For 11 point defects in crystals that contain nitrogen, the density of states near the Fermi level, distance to the site's neighbours and change in volume per atom were calculated with PBEsol, using Quantum ESPRESSO 7.5, and are collected in the table that follows.

| crystal | crystal structure | defect | DOS within 0.4 eV of the Fermi level (states/eV per atom) | mean distance to neighbours (Å) | change in volume (%) |
|---|---|---|---|---|---|
| HfTiN2 | P4/mmm | 25% As | 0.546 | 2.5026 | 30.9 |
| TiN | rock salt | S-doped, cell of 32 atoms | 0.402 | 2.3117 | 3.7 |
| TaNb3N4 | Fmm2 | 25% B | 0.506 | 2.2459 | 3.9 |
| Zr3Hf3N4 | Cm | 25% O | 0.454 | 2.3022 | 0.2 |
| Zr4HfN5 | I4/mmm | 25% Ti | 0.357 | 2.2186 | -3.6 |
| Ti7CN6 | R-3m | 5.56% O | 0.380 | 2.2058 | 0.3 |
| TaNb2N3 | Amm2 | W-doped, cell of 30 atoms | 0.092 | 2.1878 | -0.5 |
| In3As2N | P3m1 | 25% S | 0.219 | 2.6157 | -0.3 |
| WMoN2 | P3m1 | Nb-doped, cell of 32 atoms | 0.408 | 2.1888 | 0.3 |
| Ta3Nb3CN5 | P4mm | 20% Se | 0.420 | 2.7037 | 13.3 |
| Ti2AlN | P6_3/mmc | 25% Ga | 0.433 | 2.8615 | -0.4 |

On the whole, crystals with a higher density of states near the Fermi level also have a larger change in volume per atom. One exception is Ti2AlN with 25% Ga. Its density of states near the Fermi level of 0.433 states/eV per atom exceeds the 0.380 states/eV per atom of Ti7CN6 with 5.56% O, while its change in volume per atom, at -0.4 %, is smaller than that of Ti7CN6 with 5.56% O, at 0.3 %. The largest change in volume per atom in the table belongs to HfTiN2 with 25% As (30.9 %), the smallest to Zr4HfN5 with 25% Ti (-3.6 %).